Results for crystals that contain molybdenum: mean nearest-neighbour distances

Calculations with MACE-MPA-0 in MACE provided the mean nearest-neighbour distances of 9 crystals that contain molybdenum, which are listed in the table below. The mean atomic mass requires no calculation, since it is determined by the formula alone.

| crystal | structure | mean nearest-neighbour distance (Å) | mean atomic mass (u) |
|---|---|---|---|
| VMoN2 | P3m1 | 2.12 | 44 |
| ReMoO6 | Pmm2 | 1.85 | 47 |
| AgMo2BiO8 | I-4 | 1.93 | 53 |
| Hf2Mo3N5 | R-3m | 2.21 | 71 |
| TaMoCN | R3m | 2.15 | 76 |
| Ba2FeMoSe6 | I4/m | 2.66 | 90 |
| FeMoBiP | P3m1 | 2.46 | 98 |
| AlWMo2 | Ama2 | 2.55 | 101 |
| Ta2W2Mo | Fmm2 | 2.74 | 165 |

Crystals with a higher mean atomic mass tend to have a larger mean nearest-neighbour distance as well. The comparison of ReMoO6 with VMoN2 departs from the trend: the mean atomic mass is 47 u for ReMoO6 and 44 u for VMoN2, but the mean nearest-neighbour distance is 1.85 Å and 2.12 Å, so ReMoO6 has the smaller value. The largest mean nearest-neighbour distance in the table belongs to Ta2W2Mo (2.74 Å), the smallest to ReMoO6 (1.85 Å).